## Calculated band gap and effective hole mass of crystals that contain gallium

Calculations with LDA in CP2K give the band gap and effective hole mass for the 12 crystals that contain gallium in the table below. The crystal structures used here had been relaxed beforehand with PBE. We include the mean atomic mass for reference. It comes from the chemical formula, not from the calculations.

| crystal | structure | band gap (eV) | hole mass (mₑ) | mean atomic mass (u) |
|---|---|---|---|---|
| Al2GaN3 | P3m1 | 2.78 | 0.7 | 27.6 |
| Al3Ga5N8 | Cm | 2.53 | 0.5 | 33.9 |
| AlGa5N6 | P31m | 2.05 | 0.4 | 38.3 |
| ScGa2N3 | P6_3mc | 2.03 | 0.6 | 37.7 |
| Al4GaAsP4 | Cm | 1.42 | 0.3 | 37.6 |
| YGa2N3 | P-3m1 | 0.93 | 0.7 | 45.1 |
| YSc2Ga2N5 | R3m | 0.79 | 0.7 | 38.8 |
| Ga2Se3 | Cc | 0.76 | 0.3 | 75.3 |
| Al4Ga3As7 | R3m | 0.61 | 0.1 | 60.1 |
| AlGa2In3N6 | Cm | 0.55 | 0.3 | 49.6 |
| YSc2GaN4 | I4/mmm | 0.45 | 0.4 | 38.1 |
| Al2Ga3InAs6 | C2 | 0.31 | 0.1 | 69.0 |

The band gap is largest for Al2GaN3, at 2.78 eV, and smallest for Al2Ga3InAs6, at 0.31 eV. The band gap and the mean atomic mass tend to move in opposite directions: crystals with a larger band gap usually have a lower mean atomic mass. YGa2N3 and YSc2GaN4 go against the tendency. Although the band gap of YGa2N3 is larger (0.93 eV versus 0.45 eV), its mean atomic mass is higher than that of YSc2GaN4 (45.1 u versus 38.1 u). A further exception is found for AlGa5N6 and Al4GaAsP4. The band gap of AlGa5N6 is larger (2.05 eV against 1.42 eV), but its mean atomic mass of 38.3 u is higher than the 37.6 u of Al4GaAsP4.

With LDA, calculated band gaps usually come out smaller than the measured values. Some of these crystals exist only on paper, and calculations like these do not show which of them can be made.